Worked example with crystals of two elements and their volume per atom and density of states near the Fermi level

For this exercise we took 12 crystals of two elements and calculated their volume per atom and density of states near the Fermi level with PBEsol, using the unnamed code. The results are in the table. The mean atomic mass depended only on the formula, so it was not part of the calculated results.

| crystal | volume per atom (Å³) | mean atomic mass (u) | DOS within 0.2 eV of the Fermi level (states/eV per atom) |
|---|---|---|---|
| BaGe2 (CdI2 type) | 26.94 | 94 | 0.164 |
| GeSn (P-3m1) | 28.68 | 96 | 0.239 |
| Si5C3 (Amm2) | 12.22 | 22 | 0.245 |
| Cu2Ge (P-62m) | 12.94 | 67 | 0.295 |
| LaH2 (fluorite) | 14.60 | 47 | 0.318 |
| TaGe (P2_13) | 16.42 | 127 | 0.320 |
| In3Pd (Immm) | 22.20 | 113 | 0.408 |
| HfAl3 (Cu3Au type) | 16.65 | 65 | 0.429 |
| AlRu (NiAs type) | 13.72 | 64 | 0.552 |
| TlAs (CsCl type) | 23.28 | 140 | 0.605 |
| YCu2 (Imma) | 17.13 | 72 | 0.624 |
| Zr3Si (Cu3Au type) | 19.28 | 75 | 1.028 |

Sorting the crystals by density of states near the Fermi level did not put the mean atomic mass in any clear order. It was also useful to average by group. For the 4 crystals that contain germanium, the mean density of states near the Fermi level came to 0.255 states/eV per atom, compared with 0.526 states/eV per atom for the remaining crystals. Of all the crystals, Zr3Si had the highest density of states near the Fermi level (1.028 states/eV per atom), while BaGe2 had the lowest (0.164 states/eV per atom). A close look at LaH2 and TaGe was useful. Their density of states near the Fermi level was almost equal, 0.318 states/eV per atom and 0.320 states/eV per atom, yet the mean atomic mass was 47 u for LaH2 and 127 u for TaGe.